**Lattice parameter a, Young's modulus, longitudinal speed of sound and Poisson's ratio for a set of crystals with the rock-salt structure that contain nitrogen**

Listed here are 6 crystals with the rock-salt structure that contain nitrogen together with their lattice parameter a, Young's modulus, longitudinal speed of sound and Poisson's ratio, each obtained from a revPBE calculation in the unnamed plane-wave code.

```
crystal  a (Å)  Young's modulus (GPa)  longitudinal speed of sound (km/s)  Poisson's ratio
TiN       4.27                    446                                9.82             0.22
ZrN       4.61                    361                                7.81             0.25
CrN       4.18                    286                                7.67             0.26
NbN       4.44                    318                                7.51             0.32
InN       4.73                    226                                5.79             0.25
TaN       4.43                    281                                5.56             0.35
```

Among these crystals, TiN has the highest Young's modulus, at 446 GPa, and InN the lowest, at 226 GPa. Taken as a whole, the table shows a tendency for the Young's modulus to be higher in crystals whose longitudinal speed of sound is higher. For CrN (longitudinal speed of sound 7.67 km/s, Young's modulus 286 GPa) and NbN (longitudinal speed of sound 7.51 km/s, Young's modulus 318 GPa), the tendency fails: the higher longitudinal speed of sound belongs to CrN, yet its Young's modulus is lower.